**Computed Young's modulus and bulk modulus for a set of crystals of three elements**

We start with 10 crystals of three elements. Their Young's modulus and bulk modulus were calculated with PBEsol in Quantum ESPRESSO, and the table shows the results.

```
crystal            Young's modulus (GPa)  bulk modulus (GPa)
TaNbN2 (Imm2)                        624               348.7
YHf2B6 (R-3m)                        510               231.3
TaMoN (P4/nmm)                       468               329.8
ScIn2N3 (Immm)                       266               189.4
RbYO2 (R-3m)                         129                87.4
MgSc3C (Pm-3m)                       125                88.7
MgCdO2 (R3m)                          78               107.8
Y3InAg2 (P-3m1)                       69                71.4
Zn3Br4F2 (I4/mmm)                     41                39.3
CsGeCl3 (R3m)                         24                13.2
```

As a rule, though not without exceptions, the crystals whose Young's modulus is higher also have a higher bulk modulus. Not every pair follows this pattern. Compare RbYO2 and MgCdO2: RbYO2 has the higher Young's modulus, 129 GPa to 78 GPa, and still its bulk modulus, 87.4 GPa, is lower than the 107.8 GPa of MgCdO2. If we separate out the 3 crystals that contain nitrogen, their bulk modulus averages 289.3 GPa, against 91.3 GPa for the others.